### Electron affinity, minimum direct gap and ionisation energy in single layers, computed values

Calculated values only: electron affinity, minimum direct gap and ionisation energy of 6 single layers, obtained with the unnamed code at the r2SCAN+D3(BJ)-ATM level. Relaxation of the structures was done separately, with PBE+D3(BJ), before the runs listed here.

```
crystal     electron affinity (eV)  minimum direct gap (eV)  ionisation energy (eV)
Sn3Se2S4                     5.191                     1.86                     6.8
Hf4PtSe2S8                   5.040                     1.21                     6.1
Bi3SbTe6                     4.169                     1.35                     5.4
Sb2Se3                       4.285                     1.09                     5.3
BiSbTe2Se                    4.248                     1.30                     5.3
As2Te3                       4.029                     1.02                     4.8
```

At 1.86 eV, the minimum direct gap of Sn3Se2S4 is the largest in the set, while As2Te3 sits at the bottom with 1.02 eV. The minimum direct gap mostly follows the ionisation energy: the higher the one, the larger the other, with some exceptions. Not every pair fits. Hf4PtSe2S8 has 6.1 eV for the ionisation energy and Bi3SbTe6 has 5.4 eV, but the minimum direct gap of Hf4PtSe2S8 (1.21 eV) is smaller than that of Bi3SbTe6 (1.35 eV).